For 9 crystals that contain caesium, the band gaps were calculated with LDA, using VASP, and are collected in the table. All structures had previously been relaxed using PBEsol. The mean atomic mass was obtained from the formula, not from the calculations.

```
crystal     structure  mean atomic mass (u)  band gap (eV)
CsAgF3         I4/mcm                  59.6           0.00
CsVSb          P4/nmm                 101.9           0.00
CsHfSb         P4/nmm                 144.4           0.00
CsK3Ag4F12       P422                  45.5           0.00
CsMnSb         P4/nmm                 103.2           0.43
CsRbSnCl6       F-43m                  61.1           2.40
Cs2SnCl6        Fm-3m                  66.4           2.47
CsTiTlF6         P3m1                  55.5           3.95
Cs2HfCl6        Fm-3m                  73.0           3.98
```

The mean band gap is 2.95 eV for the 3 crystals that contain chlorine and 0.73 eV for all others. Across the table, the mean atomic mass shows no clear dependence on the band gap.